Overview of the calculated minimum direct gap, density, effective hole mass and volume per atom of crystals that contain aluminium

The table collects the calculated minimum direct gap, density, effective hole mass and volume per atom of 6 crystals that contain aluminium, obtained with PBEsol as implemented in SIESTA 5.4.2.

\begin{tabular}{lrrrr}
\hline
crystal & minimum direct gap (eV) & density (g/cm³) & hole mass (mₑ) & volume per atom (Å³) \\
\hline
AlGaSbP (R3m) & 0.4 & 4.187 & 0.14 & 24.733 \\
AlGa2As3 (P-4m2) & 0.9 & 4.681 & 0.13 & 23.126 \\
AlAuS2 (I-42d) & 1.0 & 5.785 & 0.51 & 20.674 \\
Ba2TaAlO6 (P4/mmm) & 1.3 & 7.507 & 1.33 & 12.799 \\
InAlN2 (R-3m) & 2.2 & 6.660 & 0.68 & 10.585 \\
LaYAl2O6 (P4/mmm) & 3.2 & 6.029 & 0.83 & 10.405 \\
\hline
\end{tabular}

Values of the volume per atom range from 10.405 Å³ for LaYAl2O6 to 24.733 Å³ for AlGaSbP. No crystal is out of place: the sequence by volume per atom is the sequence by minimum direct gap read backwards.